## Crystals with the wurtzite structure: lattice parameter c and formation energy

We calculate the lattice parameter c and formation energy of 10 crystals with the wurtzite structure with SevenNet-l3i5+D3(BJ), using SevenNet 0.13.0, and collect the results in the table below.

```
crystal   c (Å)  formation energy (eV/atom)
SnC      5.7990                      0.6956
InSb     7.5763                     −0.0340
InN      5.7507                     −0.0382
SiC      5.0354                     −0.3140
GaP      6.3260                     −0.3946
AlP      6.3143                     −0.5851
GaN      5.2071                     −0.6064
CdS      6.7867                     −0.6798
ZnS      6.2420                     −0.8707
ZnO      5.2656                     −1.4497
```

SnC has the highest formation energy in the table (0.6956 eV/atom), and ZnO has the lowest formation energy (−1.4497 eV/atom). The formation energy and the lattice parameter c show no clear relation in this table.